We calculated the maximum atomic spin moment and maximum gap near the Fermi level of 11 point defects in crystals that contain magnesium with PBEsol, using VASP 6.6.1, and the results are collected in the following table.

```
crystal,crystal structure,defect,max. spin moment of an atom (μB),max. gap near the Fermi level (eV)
MgCoGeO4,Imma,"O vacancy (next to 1 Co, 1 Ge and 2 Mg), cell of 27 atoms",2.51,0.22
Rb2MgF4,I4/mmm,"Au-doped, cell of 35 atoms",0.61,2.79
MgTiO3,–,"Cl-doped, sheet, cell of 30 atoms",0.38,2.89
MgZnGeO4,Imma,"N-doped, cell of 28 atoms",0.37,1.17
Mg3Se2S,Imm2,"Cu-doped, cell of 30 atoms",0.33,2.02
Mg5CdO6,C2/m,"Mg vacancy (site 1 of 3), cell of 23 atoms",0.30,2.67
Mg3NF3,Pm-3m,"N interstitial, cell of 29 atoms",0.30,2.02
Mg2TiO4,Imma,"Mg-on-Ti antisite, cell of 28 atoms",0.27,2.43
MgS,wurtzite,"Mg vacancy, cell of 35 atoms",0.26,3.06
MgSiN2,I-42d,25% Al,0.15,3.28
MgO,wurtzite,"F interstitial, cell of 37 atoms",0.09,3.44
```

As a rule, though not without exceptions, crystals whose maximum atomic spin moment is larger have a smaller maximum gap near the Fermi level. Not all crystals follow this pattern. The maximum atomic spin moment is larger for Au-doped Rb2MgF4 (0.61 μB) than for the N interstitial in Mg3NF3 (0.30 μB), whereas the maximum gap near the Fermi level of Au-doped Rb2MgF4 (2.79 eV) is larger than that of the N interstitial in Mg3NF3 (2.02 eV).

The trend is also broken by Cl-doped MgTiO3 relative to the Mg-on-Ti antisite in Mg2TiO4: despite a larger maximum atomic spin moment (0.38 μB versus 0.27 μB), Cl-doped MgTiO3 shows a maximum gap near the Fermi level of 2.89 eV, which is larger than the 2.43 eV of the Mg-on-Ti antisite in Mg2TiO4. Of all entries, the F interstitial in MgO shows the largest maximum gap near the Fermi level, 3.44 eV, and the O vacancy in MgCoGeO4 the smallest, 0.22 eV.